Calculated values of elastic constant C12, elastic constant C11 and elastic constant C44 for crystals of space group P3m1

For 16 crystals of space group P3m1, the elastic constant C12, elastic constant C11 and elastic constant C44 were calculated with PET-OMat-S using UPET, and the results are given in the table.

| crystal | C12 (GPa) | C11 (GPa) | C44 (GPa) |
|---|---|---|---|
| CrWMo2N4 | 178.14 | 501.3 | 178 |
| HfTaCrN3 | 175.94 | 440.5 | 160 |
| TaNbCrN3 | 183.44 | 432.0 | 152 |
| HfTaVN3 | 162.95 | 384.7 | 167 |
| FeNiPt2 | 158.19 | 345.2 | 43 |
| Pt2Ir2SiGe | 179.46 | 305.6 | 84 |
| Ni7Pd2Sn3 | 133.49 | 240.2 | 17 |
| NiPdGe | 168.38 | 209.2 | 27 |
| YZrCu2Ru2 | 126.00 | 176.9 | 23 |
| GaB2Sb2As | 32.63 | 114.2 | 35 |
| AlGa3Sb2As2 | 33.10 | 92.5 | 25 |
| Cu8Se3S5 | 72.59 | 91.8 | 12 |
| NiAgPdSn | 67.44 | 88.3 | 18 |
| Mg7CdTe2S6 | 37.34 | 70.9 | 13 |
| AlIn7Sb5P3 | 31.47 | 67.6 | 17 |
| Si2SnPb5 | 25.78 | 43.8 | 11 |

The elastic constant C11 is highest for CrWMo2N4 (501.3 GPa) and lowest for Si2SnPb5 (43.8 GPa). Crystals with a higher elastic constant C11 tend to have a higher elastic constant C44 as well. Counter to the trend, Ni7Pd2Sn3 shows an elastic constant C44 of 17 GPa, which is lower than the 25 GPa found for AlGa3Sb2As2, even though Ni7Pd2Sn3 has the higher elastic constant C11 (240.2 GPa against 92.5 GPa). Whether all of these crystals can be made is not shown by calculations of this kind, and several exist only on paper.